# Formation energy and mean nearest-neighbour distance of crystals of four elements

The table covers 9 crystals of four elements. Each row gives formation energy and mean nearest-neighbour distance as calculated with PBE, using VASP.

```
crystal              formation energy (eV/atom)  mean nearest-neighbour distance (Å)
Ba3HfPb2O9 (P4/mmm)                       -2.23                               2.3076
Al4SbAsP2 (Pmm2)                          -0.43                               2.4534
TaAl8CuRh2 (Cmmm)                         -0.30                               2.5899
Al2Ga3InN6 (P3m1)                         -0.63                               1.9525
GaIn2Sb2As (Pm)                           -0.15                               2.6714
AlGaInSb3 (P1)                            -0.13                               2.7166
PdPt3SiGe (Pmma)                          -0.37                               2.5194
Cd8Te3SeS4 (P3m1)                         -0.53                               2.6319
Zr4Cr2C3N3 (P4mm)                         -0.87                               2.1294
```

The formation energy is highest for AlGaInSb3, at -0.13 eV/atom, and lowest for Ba3HfPb2O9, at -2.23 eV/atom. As a rule, though not a strict one, a crystal with a higher formation energy also has a larger mean nearest-neighbour distance. Al2Ga3InN6 and Ba3HfPb2O9 go against this: Al2Ga3InN6 has the higher formation energy (-0.63 eV/atom against -2.23 eV/atom), yet its mean nearest-neighbour distance is smaller, 1.9525 Å against 2.3076 Å. PdPt3SiGe and Cd8Te3SeS4 break the trend too: PdPt3SiGe has the higher formation energy (-0.37 eV/atom against -0.53 eV/atom), yet its mean nearest-neighbour distance of 2.5194 Å is smaller than the 2.6319 Å of Cd8Te3SeS4. The mean formation energy is -0.24 eV/atom among the crystals that contain antimony (there are 3) and -0.82 eV/atom among the others.